In a series of VASP calculations with r2SCAN+D3(BJ), the density and volume per atom were determined for 16 crystals of four elements, and the table summarizes the outcome. The mean atomic mass listed for each crystal follows from its formula alone and does not come from the calculations.

| crystal | structure | density (g/cm³) | mean atomic mass (u) | volume per atom (Å³) |
|---|---|---|---|---|
| PdPtTeS | R3m | 9.68 | 115.3 | 19.78 |
| W2Mo2Te5S3 | Pm | 7.78 | 107.8 | 23.01 |
| NbTlTe2Se2 | P-6m2 | 7.64 | 118.4 | 25.73 |
| In4Bi2Te8Se | Cm | 6.82 | 131.8 | 32.11 |
| ZrHfTe2Se2 | P-3m1 | 6.77 | 113.8 | 27.91 |
| BiSb3Te4Se2 | Pm | 6.57 | 124.3 | 31.43 |
| VMo3Te4S4 | Pm | 6.33 | 81.5 | 21.35 |
| GaSbTeSe2 | P3m1 | 6.08 | 95.4 | 26.07 |
| Hf2TiSe3S3 | Cm | 6.01 | 82.0 | 22.67 |
| NbWMo2S8 | Pmm2 | 5.52 | 60.4 | 18.18 |
| Ca3Ag3SbP2 | P-6 | 5.49 | 69.7 | 21.11 |
| AlGa2InSb4 | R3m | 5.30 | 96.0 | 30.10 |
| Ti5TeSe8S | P3m1 | 5.18 | 68.7 | 22.04 |
| Ga4TeSeS2 | Cm | 4.67 | 68.7 | 24.41 |
| YAl2B3N6 | P-6m2 | 3.12 | 21.6 | 11.48 |
| CuH4Cl2O2 | Pmna | 2.67 | 18.9 | 11.78 |

The volume per atom spans a range from 11.48 Å³ for YAl2B3N6 up to 32.11 Å³ for In4Bi2Te8Se. A general tendency emerges from the data, in that a higher mean atomic mass is usually found in crystals with a larger volume per atom. One pair that departs from this trend is Ga4TeSeS2 and PdPtTeS. Although the volume per atom of Ga4TeSeS2 is larger (24.41 Å³ compared with 19.78 Å³), its mean atomic mass of 68.7 u is lower than the 115.3 u found for PdPtTeS. Splitting the table into the 8 crystals that contain selenium and the rest, we obtain mean volume per atom values of 26.55 Å³ and 19.60 Å³, respectively.